Below are 6 crystals that contain arsenic with their band gaps, as calculated using VASP with HSE12s. The crystal structures had been relaxed with r2SCAN+D3(BJ) before these calculations. Mean atomic masses were derived from the formulas, not obtained from the calculations.

```
crystal,structure,band gap (eV),mean atomic mass (u)
As3PS6,Pm,1.23,45
As3PSe6,Pm,0.53,73
AsPTe3,P2/m,0.31,98
As3PTe6,Pm,0.30,102
As2Te3,C2/m,0.47,107
Sb2AsTe2,C2/m,0.00,115
```

The largest band gap in the table belongs to As3PS6 (1.23 eV), the smallest to Sb2AsTe2 (0.00 eV). By and large, mean atomic mass decreases as band gap increases across these crystals.

Against the tendency, As2Te3 shows a larger band gap than AsPTe3 (0.47 eV vs. 0.31 eV), while its mean atomic mass is higher (107 u vs. 98 u). Along the series As3PS6 1.23 eV, As3PSe6 0.53 eV, As3PTe6 0.30 eV, one element moves down its group and the band gap falls at each step.